**Lattice parameter a and band gap of crystals of space group P4mm that contain oxygen**

Here we have 9 crystals of space group P4mm that contain oxygen, and for each of them the lattice parameter a and band gap as calculated with PBE. The calculations were run in SIESTA.

```
crystal,a (Å),band gap (eV)
Ta3SbO10,5.32,0.812
SrZr2PbO6,4.17,2.979
SrSn2PbO6,4.15,0.426
CuBiO2,4.09,0.000
BaTiO3,4.00,1.751
CuPO2,3.94,0.000
SrTiO3,3.93,1.813
KNbSO2,3.86,1.576
CaTiO3,3.83,2.202
```

Between the band gap and the lattice parameter a there is no clear relation in this table. As a rule, band gaps from PBE fall below the measured ones. These results say nothing about whether every crystal here can be made, and some of them exist only on paper.